## Computed band gap and mean nearest-neighbour distance of films that contain indium

For 18 films that contain indium, the band gap and mean nearest-neighbour distance were calculated with PBEsol in GPAW 26.7.0 and collected in the table below.

| crystal | crystal structure | film | band gap (eV) | mean nearest-neighbour distance (Å) |
|---|---|---|---|---|
| In2Sn(010) | C2/m | 8.4 Å | 0.0 | 3.1971 |
| InBi(001) | P4/nmm | 19.5 Å | 0.0 | 3.0723 |
| InBiTe2(11-20) | R-3m | 9.0 Å | 0.2 | 2.9999 |
| Ba5Mg3In2Ge5(100) | – | 12 Å, In at the surface | 0.0 | 2.9984 |
| ScIn3(111) | Cu3Au type | 5.1 Å | 0.0 | 2.9941 |
| KInTe2(101) | I4/mcm | 5.5 Å | 1.8 | 2.9773 |
| In4Au(100) | C2/m | 9.1 Å | 0.0 | 2.8424 |
| Al6InAg(111) | – | 9 Å, In at the surface | 0.0 | 2.8349 |
| Li3In4Cd2(0001) | – | 9 Å, Cd at the surface | 0.0 | 2.8334 |
| InTlSe2(101) | I4/mcm | 7.8 Å | 1.3 | 2.6801 |
| Al3InAs4(100) | I4/mmm | 8.1 Å | 0.0 | 2.5886 |
| In3Ni2(10-10) | P-3m1 | 11.3 Å | 0.0 | 2.5701 |
| Al2InSbAs2(010) | Imm2 | 6.4 Å | 0.0 | 2.5428 |
| Al2InCu3(11-20) | – | 8 Å, In at the surface | 0.0 | 2.5061 |
| Ga4InAs5(100) | I-4 | 13.7 Å | 0.7 | 2.5039 |
| AlIn2AsP2(11-20) | P3m1 | 6.1 Å | 0.5 | 2.4606 |
| AlIn2P2N(11-20) | P3m1 | 5.8 Å | 0.6 | 2.2309 |
| InCu3O2(0001) | R-3m | 9.7 Å | 0.0 | 1.9263 |

The mean nearest-neighbour distance ranged from 1.9263 Å for InCu3O2(0001) to 3.1971 Å for In2Sn(010). In this set, the band gap did not follow the mean nearest-neighbour distance in any clear way.